# A comparison of formation energy and band gap across crystals of four elements

Calculations with PBE, performed in ABINIT, provide the formation energy and band gap of the 12 crystals of four elements gathered in the following table. Unlike the other columns, the mean atomic mass is fixed by the formula and needs no calculation.

```
crystal             mean atomic mass (u)  formation energy (eV/atom)  band gap (eV)
Hf3Ti4NbSi8 (Pmm2)                  65.3                     −0.4578          0.000
SrMgZnN2 (P2/c)                     41.1                     −0.4997          1.060
Zr2Si3GeN8 (Pm)                     32.2                     −0.8262          2.151
HfVMnOs (F-43m)                    118.7                     −0.3128          0.000
Zr2TiSnS8 (C2/c)                    50.5                     −1.1380          0.000
GaIn2Sb2As (P3m1)                  103.0                     −0.1516          0.000
Sr2H3NO6 (P-62m)                    24.0                     −1.5524          2.914
InTl4AgH8 (Cmmm)                    74.9                      0.4295          0.000
Al2In2Sb3As (Fmm2)                  90.5                     −0.1772          0.202
NbIrW2O8 (Cmmm)                     65.1                     −1.7678          0.000
TiTaGaO6 (P4_2nm)                   43.8                     −2.5857          1.857
YGa4InN6 (Cm)                       47.2                     −0.5264          1.378
```

The highest formation energy in the table belongs to InTl4AgH8 (0.4295 eV/atom), and the lowest to TiTaGaO6 (−2.5857 eV/atom). Crystals with a higher formation energy tend to have a higher mean atomic mass as well. Not every pair follows this pattern. Although SrMgZnN2 has a higher formation energy than NbIrW2O8, −0.4997 eV/atom versus −1.7678 eV/atom, its mean atomic mass of 41.1 u is lower than that of NbIrW2O8, which is 65.1 u. The mean formation energy is −1.9686 eV/atom among the 3 crystals that contain oxygen and −0.4067 eV/atom among the remaining ones.